Calculations with PBEsol in VASP supplied the maximum zone-centre phonon frequency without LO shift, heat capacity at 300 K, lattice parameter c and entropy at 298 K shown below for 8 crystals of space group P2/c.

| crystal | max. phonon at Γ, no LO shift (cm⁻¹) | isobaric heat capacity at 300 K (J/(K·mol of atoms)) | c (Å) | entropy at 298 K (J/(K·mol of atoms)) |
|---|---|---|---|---|
| NbAlO4 | 830.69 | 18 | 4.8662 | 14.4 |
| NbGaO4 | 807.85 | 19 | 4.9501 | 17.2 |
| ScTaO4 | 818.35 | 19 | 5.1037 | 18.0 |
| NbInO4 | 790.91 | 19 | 5.1454 | 19.1 |
| TaInO4 | 803.89 | 19 | 5.1693 | 19.6 |
| YTaO4 | 802.69 | 19 | 5.2867 | 19.0 |
| YTaS4 | 427.15 | 23 | 6.4426 | 30.0 |
| YTaSe4 | 263.80 | 24 | 6.7474 | 38.8 |

On the whole, the maximum zone-centre phonon frequency without LO shift is lower where the entropy at 298 K is higher. The tendency does not hold for ScTaO4 and NbGaO4. With an entropy at 298 K of 18.0 J/(K·mol of atoms), ScTaO4 exceeds NbGaO4 (17.2 J/(K·mol of atoms)), while its maximum zone-centre phonon frequency without LO shift of 818.35 cm⁻¹ is higher than the 807.85 cm⁻¹ of NbGaO4. The 3 crystals that contain yttrium have a mean maximum zone-centre phonon frequency without LO shift of 497.88 cm⁻¹, against 810.34 cm⁻¹ for the others. The maximum zone-centre phonon frequency without LO shift ranges from 263.80 cm⁻¹ for YTaSe4 to 830.69 cm⁻¹ for NbAlO4. Descending a group in one element gives the series NbAlO4 830.69 cm⁻¹, NbGaO4 807.85 cm⁻¹, NbInO4 790.91 cm⁻¹, and the maximum zone-centre phonon frequency without LO shift falls at every step.